Calculation results for crystals of two elements, minimum direct gap, elastic constant C13, elastic constant C12 and elastic constant C33

The table lists the minimum direct gap, elastic constant C13, elastic constant C12 and elastic constant C33 of 7 crystals of two elements. All values were calculated with PBE+D4 in CP2K.

```
crystal	structure	minimum direct gap (eV)	C13 (GPa)	C12 (GPa)	C33 (GPa)
MgH2	rutile	4.63	25.1	33.1	128.8
CuI	wurtzite	1.22	27.2	39.0	83.2
CdSe	wurtzite	0.60	35.5	42.4	79.2
InP	wurtzite	0.61	35.5	48.1	127.8
BP	wurtzite	2.79	21.0	58.6	478.3
AlP	wurtzite	2.50	43.4	60.4	179.3
SiC	R-3m	2.04	42.3	72.4	515.6
```

In elastic constant C33, SiC leads the table with 515.6 GPa. CdSe comes last with 79.2 GPa. Crystals with a higher elastic constant C12 mostly have a higher elastic constant C33 as well. CdSe is an exception. Its elastic constant C12 is higher than that of MgH2, 42.4 GPa against 33.1 GPa. Yet its elastic constant C33 is lower, 79.2 GPa against 128.8 GPa.